Table of ionisation energy and electron affinity for films that contain copper

This table holds calculated ionisation energy and electron affinity for 12 films that contain copper, obtained with r2SCAN in VASP. Structural relaxation had been done separately, with PBEsol.

| crystal | crystal structure | film | ionisation energy (eV) | electron affinity (eV) |
|---|---|---|---|---|
| Li9CuO5(311) | – | 14 Å, Cu at the surface | 3.37 | 1.149 |
| YCuSO(11-20) | R3m | 11.4 Å | 4.01 | 2.175 |
| CuI(110) | zinc blende | 18.9 Å | 4.80 | 2.869 |
| Ca2CuO3(010) | Immm | 7.6 Å | 4.16 | 3.377 |
| CuBiTeO(100) | P4/nmm | 4.0 Å | 3.74 | 3.658 |
| CdCu2GeSe4(100) | I-42m | 5.7 Å | 5.42 | 4.409 |
| CuAgS(010) | Cmcm | 13.5 Å | 4.93 | 4.484 |
| GaCuTe2(110) | I-42d | 6.4 Å | 5.09 | 4.694 |
| CrCuS2(11-20) | R3m | 6.9 Å | 5.03 | 5.009 |
| AlIn2Cu3O6(100) | – | 14 Å, O at the surface | 5.90 | 5.448 |
| Ba2CuP2Se2O6(001) | – | 13 Å, Se at the surface | 6.13 | 6.109 |
| Ba2CuP2S2O6(001) | – | 13 Å, S at the surface | 6.68 | 6.426 |

As a tendency, crystals with a larger electron affinity also showed a higher ionisation energy. This did not hold for CuBiTeO(100) and CuI(110). CuBiTeO(100) had a larger electron affinity (3.658 eV, against 2.869 eV for CuI(110)), and yet its ionisation energy was lower: 3.74 eV against 4.80 eV. At the top of the range in ionisation energy stood Ba2CuP2S2O6(001) with 6.68 eV, and at the bottom Li9CuO5(311) with 3.37 eV.